For 8 crystals that contain nickel, the minimum direct gaps listed here were obtained from calculations with LAK, carried out in VASP 6.6.1. Before these calculations, the structures were relaxed with a different method, PBEsol. The mean atomic mass is not a result of the calculations. It follows directly from the chemical formula.

```
crystal                mean atomic mass (u)  minimum direct gap (eV)
NiCO3 (R-3c)                          23.74                     3.38
NiF2 (rutile)                         32.23                     3.46
Rb2Ni3S4 (Fmmm)                       52.81                     1.43
ZrNiSn (half-Heusler)                 89.54                     1.28
Cs4NiPdAs4 (C2/m)                     99.64                     0.86
Y2Ni2BiSb (R3m)                      104.32                     1.26
Cs4NiPdSb4 (C2/m)                    118.38                     0.75
Cs4NiPdBi4 (C2/m)                    153.27                     0.54
```

A tendency is apparent: the mean atomic mass is mostly lower in those crystals where the minimum direct gap is larger. An exception is found in NiF2 and NiCO3. The minimum direct gap of NiF2 is larger (3.46 eV against 3.38 eV), but its mean atomic mass, at 32.23 u, is higher than that of NiCO3, at 23.74 u. At the upper end of the range in minimum direct gap stands NiF2, with 3.46 eV. At the lower end stands Cs4NiPdBi4, with 0.54 eV. The mean minimum direct gap is 0.72 eV for the 3 crystals that contain palladium, as against 2.16 eV for the rest of the table. A steady decline in the minimum direct gap is seen as one element moves down its group: Cs4NiPdAs4 0.86 eV, Cs4NiPdSb4 0.75 eV, Cs4NiPdBi4 0.54 eV.